Computed band gap and density for crystals of space group I4_1/amd

For 14 crystals of space group I4_1/amd, the band gap and density were calculated with LDA, using VASP 6.6.1, and are collected in the table. Band gaps are usually underestimated by LDA relative to measurement.

| crystal | band gap (eV) | density (g/cm³) |
|---|---|---|
| SiGeO4 | 2.3 | 4.972 |
| Mo2N | 0.0 | 9.803 |
| LiAgH2 | 0.0 | 5.669 |
| MoB | 0.0 | 8.829 |
| YScN2 | 0.0 | 5.374 |
| WO2 | 0.0 | 11.366 |
| YInN2 | 1.4 | 7.284 |
| YGaN2 | 1.5 | 6.468 |
| SrSi2 | 0.0 | 3.698 |
| VO2 | 0.0 | 4.464 |
| TiAl2 | 0.0 | 3.715 |
| YAlN2 | 1.0 | 5.204 |
| LaAsO4 | 3.9 | 5.303 |
| ZrNbN2 | 0.0 | 8.040 |

In these data, the density gives no clear indication of the band gap. A similar density, 5.204 g/cm³ for YAlN2 and 5.303 g/cm³ for LaAsO4, is accompanied by a clearly different band gap: 1.0 eV and 3.9 eV respectively.